# Computed values for crystals of space group P2/m that contain nitrogen: maximum zone-centre phonon frequency without LO shift, density and lattice parameter b

Below are the maximum zone-centre phonon frequency without LO shift, density and lattice parameter b of 10 crystals of space group P2/m that contain nitrogen. All values come from calculations with PET-OMat-S in UPET 0.3.1.

\begin{tabular}{lrrr}
\hline
crystal & max. phonon at Γ, no LO shift (cm⁻¹) & density (g/cm³) & b (Å) \\
\hline
Hf5TaN6 & 530.9 & 13.94 & 3.194 \\
NbRuN2 & 537.6 & 8.87 & 3.192 \\
TiNb2N3 & 546.6 & 7.20 & 3.085 \\
TiNb7N8 & 552.8 & 7.72 & 3.108 \\
ZrNb7N8 & 571.4 & 7.90 & 3.155 \\
HfNb7N8 & 596.0 & 8.74 & 3.145 \\
ZrTi2VN4 & 616.7 & 6.03 & 3.068 \\
HfTiNbVN4 & 628.3 & 8.47 & 3.102 \\
Sc2AlInN4 & 656.1 & 5.34 & 3.186 \\
Sr3Mg3N4 & 692.5 & 3.49 & 3.914 \\
\hline
\end{tabular}

Sorting the crystals by density leaves the lattice parameter b without any clear order, so the two appear unrelated in this set. Along the series TiNb7N8 3.108 Å, ZrNb7N8 3.155 Å, HfNb7N8 3.145 Å, where one element moves down its group, the lattice parameter b does not change in one direction throughout.